### Films that contain germanium: density of states near the Fermi level and work function

The table below gives the density of states near the Fermi level and work function of 7 films that contain germanium. I calculated all values with WC in GPAW. Before these calculations, I relaxed the crystal structures with PBEsol.

```
crystal       crystal structure    film  DOS within 0.2 eV of the Fermi level (states/eV per atom)  work function (eV)
Pt2SiGe(010)             Pmc2_1  12.1 Å                                                       0.45                 4.7
NiPtGe2(100)             Pmn2_1   5.4 Å                                                       0.54                 4.6
CoCuGe2(100)             Pmn2_1   8.7 Å                                                       0.59                 4.6
WGe2(001)                I4/mmm  16.4 Å                                                       0.62                 4.6
TiGe2(100)                 Fddd   3.7 Å                                                       0.75                 4.1
TiSiGe(001)                C2/c   8.6 Å                                                       0.85                 3.9
FeGe(001)                 P2_13  11.5 Å                                                       0.98                 4.5
```

- Where one crystal has a larger work function than another, its density of states near the Fermi level is in most cases lower.
- Compared with TiGe2(100), FeGe(001) has a larger work function, 4.5 eV against 4.1 eV. Its density of states near the Fermi level, however, is higher: 0.98 states/eV per atom for FeGe(001) and 0.75 states/eV per atom for TiGe2(100).
- Pt2SiGe(010) has the largest work function in the table, at 4.7 eV, while TiSiGe(001) has the smallest, at 3.9 eV.